# Results for the density of states near the Fermi level and work function of films that contain titanium

Calculations with BLYP in Quantum ESPRESSO 7.5 gave the density of states near the Fermi level and work function for 6 films that contain titanium, which are tabulated below. The crystal structures had been relaxed with PBE before these calculations.

| crystal | crystal structure | film | DOS within 0.2 eV of the Fermi level (states/eV per atom) | work function (eV) |
|---|---|---|---|---|
| TiAl(11-20) | WC type | 10.1 Å | 0.89 | 3.1 |
| TiSi(001) | Pnma | 10.0 Å | 0.89 | 3.8 |
| TiAl3(100) | I4/mmm | 11.5 Å | 0.66 | 4.0 |
| TiN(110) | rock salt | 9.0 Å | 0.43 | 2.9 |
| Ti2Ta3C5(001) | – | 11 Å, Ti at the surface | 0.41 | 3.7 |
| TiTa2C3(001) | Immm | 9.4 Å | 0.38 | 3.9 |

The work function and the density of states near the Fermi level did not follow each other in any evident way.